**Table of ionisation energy, mean nearest-neighbour distance and minimum direct gap for films with (10-10) faces**

For 18 films with (10-10) faces, the table gives the ionisation energy, mean nearest-neighbour distance and minimum direct gap as we calculate them with r2SCAN, using VASP.

| crystal | crystal structure | film | ionisation energy (eV) | mean nearest-neighbour distance (Å) | minimum direct gap (eV) |
|---|---|---|---|---|---|
| MgS(10-10) | wurtzite | 10.5 Å | 6.60 | 2.384 | 3.88 |
| SiO2(10-10) | R32 | 4.6 Å | 7.40 | 1.602 | 4.45 |
| InAs(10-10) | wurtzite | 7.4 Å | 5.14 | 2.599 | 1.12 |
| CdS(10-10) | wurtzite | 3.6 Å | 5.96 | 2.460 | 2.39 |
| Pb6Te5Se(10-10) | P-3m1 | 7.8 Å | 4.92 | 3.009 | 0.89 |
| Cd3TeSe2(10-10) | P6_3mc | 7.6 Å | 5.58 | 2.638 | 1.46 |
| ScGaN2(10-10) | R-3m | 3.6 Å | 4.42 | 1.973 | 1.56 |
| MgZnO2(10-10) | R-3m | 3.5 Å | 5.60 | 1.976 | 1.94 |
| ZnSe(10-10) | wurtzite | 3.5 Å | 5.96 | 2.371 | 2.79 |
| CsCdBr3(10-10) | P6_3/mmc | 19.8 Å | 6.08 | 2.987 | 3.66 |
| BeS(10-10) | wurtzite | 17.7 Å | 6.63 | 2.074 | 4.58 |
| MgTe(10-10) | NiAs type | 18.1 Å | 5.94 | 2.936 | 1.84 |
| ZrSiC2(10-10) | P6_3mc | 14.2 Å | 3.08 | 1.942 | 0.40 |
| MgO(10-10) | wurtzite | 11.4 Å | 5.63 | 1.927 | 3.65 |
| Mg3Se2S(10-10) | P-3m1 | 6.6 Å | 4.42 | 2.434 | 1.26 |
| Cs2MgCdBr6(10-10) | P-3m1 | 13.1 Å | 6.11 | 2.901 | 4.05 |
| Mg3Zn2CdTe6(10-10) | P31m | 20.1 Å | 5.77 | 2.691 | 2.22 |
| Mg4PBr5(10-10) | P-62m | 20.4 Å | 5.67 | 2.547 | 2.92 |

Of all entries, BeS(10-10) shows the largest minimum direct gap (4.58 eV) and ZrSiC2(10-10) the smallest minimum direct gap (0.40 eV). As a tendency, the table pairs a higher ionisation energy with a larger minimum direct gap. The tendency does not hold for CdS(10-10) and MgO(10-10). Although CdS(10-10) has the higher ionisation energy of the two, 5.96 eV against 5.63 eV, its minimum direct gap of 2.39 eV is smaller than the 3.65 eV of MgO(10-10). The comparison of InAs(10-10) with ScGaN2(10-10) gives a further exception. Although InAs(10-10) has the higher ionisation energy, with 5.14 eV against 4.42 eV, its minimum direct gap (1.12 eV) is smaller than the value for ScGaN2(10-10) (1.56 eV). The 3 crystals that contain bromine have a mean minimum direct gap of 3.54 eV, the others one of 2.30 eV. We find nearly the same ionisation energy for MgZnO2(10-10) and MgO(10-10), 5.60 eV and 5.63 eV, while their values of minimum direct gap, 1.94 eV and 3.65 eV, differ clearly.